Here we look at 9 crystals that contain scandium. Their density and band gap, given in the table, come from calculations with LDA carried out in ABINIT 10.8.3. Note that the column for the mean atomic mass comes from the formula alone and not from the calculations.

\begin{tabular}{lrrrr}
\hline
crystal & structure & density (g/cm³) & mean atomic mass (u) & band gap (eV) \\
\hline
Sc2BiSb & P4/mmm & 7.1 & 105.2 & 0.000 \\
ScAlN2 & P-4m2 & 3.5 & 25.0 & 2.018 \\
YScNi2Bi2 & P-4m2 & 9.2 & 111.5 & 0.188 \\
YSc2N3 & P-3m1 & 5.1 & 36.8 & 0.000 \\
Sc6InSnC2 & Fm-3m & 5.0 & 52.7 & 0.000 \\
ScN & P6\_3/mmc & 3.8 & 29.5 & 0.260 \\
Li3ScPd4 & Im-3m & 7.6 & 61.4 & 0.000 \\
Sc2InN3 & P3m1 & 4.8 & 41.1 & 1.848 \\
ScAl2Ga3N6 & P31m & 4.9 & 32.7 & 3.005 \\
\hline
\end{tabular}

The density ranges from 3.5 g/cm³ for ScAlN2 up to 9.2 g/cm³ for YScNi2Bi2. If we order the crystals by density, the mean atomic mass mostly increases along the list, so a higher density tends to come with a higher mean atomic mass. A case that runs against it is YSc2N3, whose density of 5.1 g/cm³ exceeds the 5.0 g/cm³ of Sc6InSnC2, while its mean atomic mass of 36.8 u is lower than the value for Sc6InSnC2, 52.7 u. Why is Sc6InSnC2 less dense than YSc2N3 when its atoms are heavier? The answer is the room those atoms take up. With a volume per atom of 17.6 Å³, against 11.9 Å³ for YSc2N3, the denominator in mean atomic mass over volume per atom grows by more than the numerator, and the density of Sc6InSnC2 comes out lower. If we split the table, the 5 crystals that contain nitrogen come to a mean density of 4.4 g/cm³, and the remaining ones to 7.2 g/cm³.